The table below lists the effective hole mass and band gap of 7 crystals that contain potassium, calculated with TPSS in VASP. Before these calculations, all structures were relaxed with a different method, PBEsol. The mean atomic mass depends only on the formula, so it is not a result of the calculations.

| crystal | structure | hole mass (mₑ) | mean atomic mass (u) | band gap (eV) |
|---|---|---|---|---|
| K2PtI4 | P4/mmm | 2.06 | 111.55 | 1.34 |
| K4Ag2BiAs | Amm2 | 1.56 | 82.00 | 1.17 |
| KLiTa2O6 | R32 | 1.95 | 50.39 | 2.65 |
| K3Mo2IO7 | P6_3/mmc | 5.75 | 42.16 | 2.98 |
| K3Mo2BrO7 | P6_3/mmc | 7.25 | 38.55 | 3.30 |
| K5PS4Cl2 | Amm2 | 2.67 | 35.47 | 3.09 |
| K3Mo2ClO7 | P6_3/mmc | 8.60 | 35.13 | 3.51 |

- At the two ends of the effective hole mass range stand K3Mo2ClO7, at the top with 8.60 mₑ, and K4Ag2BiAs, at the bottom with 1.56 mₑ.
- There is a general trend for the effective hole mass and the band gap to rise together, although it does not hold for every crystal.
- Compare K2PtI4 and KLiTa2O6. The effective hole mass of K2PtI4 (2.06 mₑ) is larger than that of KLiTa2O6 (1.95 mₑ), but the band gap of K2PtI4 (1.34 eV) is smaller than that of KLiTa2O6 (2.65 eV).
- For the other crystals the mean effective hole mass is 2.06 mₑ, whereas the 3 crystals that contain molybdenum average 7.20 mₑ.